# Calculated maximum atomic spin moment, change in volume per atom, distance to the site's neighbours and gap between filled and empty levels of point defects in crystals that contain hafnium

We look at 10 point defects in crystals that contain hafnium. The table gives their maximum atomic spin moment, change in volume per atom, distance to the site's neighbours and gap between filled and empty levels. The values were calculated in the unnamed code with r2SCAN.

```
crystal      crystal structure                      defect  max. spin moment of an atom (μB)  change in volume (%)  mean distance to neighbours (Å)  gap between filled and empty levels (eV)
Zr3Hf3N4O6                  Cm                     16.7% V                               0.8                  -1.7                             2.06                                      0.92
ZrHfSi2O8                   Cm                     12.5% V                               0.7                   1.4                             1.94                                      1.24
HfSnO4                    Pmma                     12.5% N                               0.7                  -0.7                             2.03                                      1.55
ZrHfSiGeO8                 I-4  Nb-doped, cell of 48 atoms                               0.5                  -0.5                             2.19                                      1.38
HfO2                    P2_1/c                      25% Cd                               0.5                   4.5                             2.30                                      0.00
Mg2HfGeO6                   R3  Bi-doped, cell of 40 atoms                               0.2                   1.1                             2.23                                      0.48
HfNF              half-Heusler   Y-doped, cell of 48 atoms                               0.1                   1.3                             2.32                                      0.00
ZrHf2TiO8                  I-4  Sc-doped, cell of 24 atoms                               0.1                   0.1                             2.23                                      0.00
La4Zr3HfO14               R-3m   F-doped, cell of 44 atoms                               0.1                  -0.1                             2.25                                      1.02
ZrHfO4                   P-4m2                       25% Y                               0.1                   2.3                             2.29                                      0.00
```

As a rule, the distance to the site's neighbours is smaller in the crystals whose gap between filled and empty levels is larger. The rule is not strict. F-doped La4Zr3HfO14 has a larger gap between filled and empty levels than Bi-doped Mg2HfGeO6 (1.02 eV against 0.48 eV). Yet its distance to the site's neighbours is larger: 2.25 Å against 2.23 Å.